## Minimum direct gap, mean nearest-neighbour distance and energy above the bulk of sheets that contain tellurium

9 sheets that contain tellurium were calculated with PBEsol+D3(BJ) in SIESTA. The table gives their minimum direct gap, mean nearest-neighbour distance and energy above the bulk.

```
crystal,form,minimum direct gap (eV),mean nearest-neighbour distance (Å),energy above the bulk (J/m²)
BiSbTe2Se,3 layers,0.281,2.974,0.91
Sb2As2Te5Se,2 layers,0.488,2.864,0.84
Bi3SbTe6,2 layers,0.579,3.048,0.82
Bi2Te3,3 layers,0.489,3.083,0.82
BiSbTe3,single layer,1.068,3.042,0.80
HgPbTeSe,single layer,0.689,2.797,0.59
InTe,2 layers,1.218,2.796,0.56
Ga2In2TeSe3,single layer,1.254,2.535,0.49
In4TeSe2S,single layer,1.559,2.633,0.48
```

The minimum direct gap ranges from 0.281 eV for BiSbTe2Se to 1.559 eV for In4TeSe2S. Crystals with a larger minimum direct gap mostly have a lower energy above the bulk. Counterexample: BiSbTe3, minimum direct gap 1.068 eV, energy above the bulk 0.80 J/m², against HgPbTeSe, minimum direct gap 0.689 eV, energy above the bulk 0.59 J/m². The minimum direct gap is larger for BiSbTe3, the energy above the bulk higher.